**Films that contain tellurium: band gap, ionisation energy and mean nearest-neighbour distance**

Using rev-vdW-DF2 in CP2K, band gap, ionisation energy and mean nearest-neighbour distance were calculated for 6 films that contain tellurium, and the table gives the results.

```json
[
  {"crystal": "Ru2Te3S(010)", "crystal structure": "–", "film": "13 Å, S at the surface", "band gap (eV)": 0.16, "ionisation energy (eV)": 5.189, "mean nearest-neighbour distance (Å)": 2.55},
  {"crystal": "PdTeSe(11-20)", "crystal structure": "P3m1", "film": "3.9 Å", "band gap (eV)": 0.27, "ionisation energy (eV)": 4.623, "mean nearest-neighbour distance (Å)": 2.57},
  {"crystal": "Ru2Te3Se(010)", "crystal structure": "–", "film": "13 Å, Se at the surface", "band gap (eV)": 0.22, "ionisation energy (eV)": 5.134, "mean nearest-neighbour distance (Å)": 2.59},
  {"crystal": "ZnTe(110)", "crystal structure": "zinc blende", "film": "4.3 Å", "band gap (eV)": 2.21, "ionisation energy (eV)": 5.472, "mean nearest-neighbour distance (Å)": 2.61},
  {"crystal": "ZnCdTe2(11-20)", "crystal structure": "P3m1", "film": "8.8 Å", "band gap (eV)": 1.72, "ionisation energy (eV)": 5.432, "mean nearest-neighbour distance (Å)": 2.69},
  {"crystal": "GeSnTeSe(11-20)", "crystal structure": "R3m", "film": "4.2 Å", "band gap (eV)": 0.96, "ionisation energy (eV)": 4.838, "mean nearest-neighbour distance (Å)": 2.74}
]
```

Crystals with a larger mean nearest-neighbour distance mostly have a larger band gap as well, though not without exceptions. Against the trend, the band gap of GeSnTeSe(11-20) (0.96 eV) is smaller than that of ZnTe(110) (2.21 eV), even though the mean nearest-neighbour distance of GeSnTeSe(11-20) is larger, 2.74 Å against 2.61 Å.